### Crystals of space group P-3m1 that contain nitrogen and their calculated Fermi velocity and lattice parameter a

The table below lists 9 crystals of space group P-3m1 that contain nitrogen with their Fermi velocity and lattice parameter a. All of these values come from r2SCAN calculations run in GPAW 26.7.0.

| crystal | mean Fermi velocity (×10⁵ m/s) | a (Å) |
|---|---|---|
| HfMoN2 | 3.98 | 2.961 |
| TaNbN2 | 4.36 | 2.913 |
| ZrHfN2 | 4.51 | 3.163 |
| CrMoN2 | 4.56 | 2.786 |
| VMoN2 | 4.90 | 2.805 |
| HfCrN2 | 5.17 | 3.058 |
| NbMoN2 | 6.03 | 2.887 |
| B2PN | 10.20 | 2.634 |
| Al2PN | 10.39 | 2.983 |

In this table there is no clear connection between the Fermi velocity and the lattice parameter a. Group the crystals into those that contain hafnium, 3 of them, and the others. The mean lattice parameter a is 3.061 Å for the first group and 2.835 Å for the second. Of all the crystals here, ZrHfN2 has the largest lattice parameter a, at 3.163 Å, and B2PN has the smallest, at 2.634 Å.